### Calculated volume per atom, formation energy and net spin moment per atom of crystals that contain nickel

For 14 crystals that contain nickel we collect here the volume per atom, formation energy and net spin moment per atom, obtained from calculations with PBE in VASP. The mean atomic mass is not a result of the calculations. It follows directly from the chemical formula.

```
crystal              volume per atom (Å³)  formation energy (eV/atom)  mean atomic mass (u)  net moment per atom (μB)
Li8MgMn3Ni4 (P-43m)                 13.35                        0.08                 29.96                      0.76
Ti2CoNiO6 (R3)                      10.33                       -2.10                 30.94                      0.50
Ca3Mg2Ni13 (R-3m)                   14.04                       -0.17                 51.77                      0.18
Nb2Ni12P7 (P-6)                     11.66                       -0.62                 52.71                      0.00
LaNiB2 (P4_1)                       15.28                       -0.28                 54.81                      0.00
FeCoNi2 (P-3m1)                     11.07                        0.01                 58.04                      1.37
Nb3V2Ni13 (Cmmm)                    12.15                       -0.22                 63.53                      0.00
Mn2Ni3Sb (P-3m1)                    13.41                       -0.07                 67.95                      1.41
SrGa9Ni2 (P6/mmm)                   18.30                       -0.30                 69.38                      0.00
Ti2Co5NiW2 (P4/mmm)                 12.88                       -0.07                 81.68                      0.55
Hf4Ni3As6P2 (P-4m2)                 16.45                       -0.70                 93.43                      0.00
NiRh2Sn (Heusler)                   14.86                       -0.24                 95.81                      0.25
Fe3Ni4Pd2Pt3 (Pmm2)                 13.25                       -0.12                100.03                      1.15
Hf5NiSb3 (P6_3/mcm)                 20.24                       -0.52                146.27                      0.00
```

Crystals with a larger net spin moment per atom mostly show a higher formation energy too, even if a few do not follow this pattern. The tendency breaks down for Ti2CoNiO6 and Nb3V2Ni13: Ti2CoNiO6 has the larger net spin moment per atom of the two (0.50 μB against 0.00 μB), yet its formation energy (-2.10 eV/atom) is lower than that of Nb3V2Ni13 (-0.22 eV/atom).